Formation energy and band gap of crystals that contain selenium

The table below lists the formation energy and band gap of 17 crystals that contain selenium, calculated with MS2 in VASP. Only the mean atomic mass is taken directly from the formula rather than from the calculations.

```json
[
  {"crystal": "CdPbSe2", "structure": "P4/mmm", "formation energy (eV/atom)": -0.445, "mean atomic mass (u)": 119.4, "band gap (eV)": 0.000},
  {"crystal": "Mg3SnTe2Se2", "structure": "Pmmm", "formation energy (eV/atom)": -0.837, "mean atomic mass (u)": 75.6, "band gap (eV)": 0.000},
  {"crystal": "CdHg3SeS3", "structure": "Amm2", "formation energy (eV/atom)": -0.235, "mean atomic mass (u)": 111.2, "band gap (eV)": 0.000},
  {"crystal": "As2SeO2", "structure": "I4/mmm", "formation energy (eV/atom)": -0.557, "mean atomic mass (u)": 52.2, "band gap (eV)": 0.000},
  {"crystal": "GeSe", "structure": "rock salt", "formation energy (eV/atom)": -0.188, "mean atomic mass (u)": 75.8, "band gap (eV)": 0.000},
  {"crystal": "CdSnSe2", "structure": "P4/mmm", "formation energy (eV/atom)": -0.430, "mean atomic mass (u)": 97.3, "band gap (eV)": 0.000},
  {"crystal": "Mg3CdTe2Se2", "structure": "Pmmm", "formation energy (eV/atom)": -0.869, "mean atomic mass (u)": 74.8, "band gap (eV)": 0.413},
  {"crystal": "Cd2TeSe", "structure": "P3m1", "formation energy (eV/atom)": -0.467, "mean atomic mass (u)": 107.8, "band gap (eV)": 0.542},
  {"crystal": "MgCdHg2SeS3", "structure": "Pm", "formation energy (eV/atom)": -0.577, "mean atomic mass (u)": 89.1, "band gap (eV)": 0.564},
  {"crystal": "Cd2SeS", "structure": "P6_3mc", "formation energy (eV/atom)": -0.589, "mean atomic mass (u)": 84.0, "band gap (eV)": 1.073},
  {"crystal": "MgPbSe2", "structure": "P6_3mc", "formation energy (eV/atom)": -0.775, "mean atomic mass (u)": 97.4, "band gap (eV)": 1.356},
  {"crystal": "Mg2CdHgSeS3", "structure": "Amm2", "formation energy (eV/atom)": -0.927, "mean atomic mass (u)": 67.1, "band gap (eV)": 1.491},
  {"crystal": "Zn2SeS", "structure": "P6_3mc", "formation energy (eV/atom)": -0.711, "mean atomic mass (u)": 60.4, "band gap (eV)": 1.884},
  {"crystal": "BaSe", "structure": "rock salt", "formation energy (eV/atom)": -2.220, "mean atomic mass (u)": 108.2, "band gap (eV)": 2.289},
  {"crystal": "Cs2SnSe3", "structure": "C2/m", "formation energy (eV/atom)": -1.030, "mean atomic mass (u)": 103.6, "band gap (eV)": 2.317},
  {"crystal": "Mg3CdSeS3", "structure": "Amm2", "formation energy (eV/atom)": -1.283, "mean atomic mass (u)": 45.1, "band gap (eV)": 2.441},
  {"crystal": "K3NaSe2O6", "structure": "P-3", "formation energy (eV/atom)": -1.573, "mean atomic mass (u)": 32.9, "band gap (eV)": 4.690}
]
```

As a rule, though not without exceptions, crystals whose band gap is larger have a lower formation energy. One departure from the trend involves Cd2TeSe and Mg3SnTe2Se2: Cd2TeSe has the larger band gap of the two (0.542 eV versus 0.000 eV) but the higher formation energy (-0.467 eV/atom versus -0.837 eV/atom). A further exception is found for Cd2SeS and Mg3CdTe2Se2. Although Cd2SeS has the larger band gap (1.073 eV against 0.413 eV), its formation energy is higher than that of Mg3CdTe2Se2 (-0.589 eV/atom against -0.869 eV/atom). Although BaSe and Cs2SnSe3 have nearly the same band gap (2.289 eV and 2.317 eV), their formation energy differs markedly (-2.220 eV/atom and -1.030 eV/atom). Among the crystals considered, GeSe has the highest formation energy (-0.188 eV/atom) and BaSe the lowest (-2.220 eV/atom).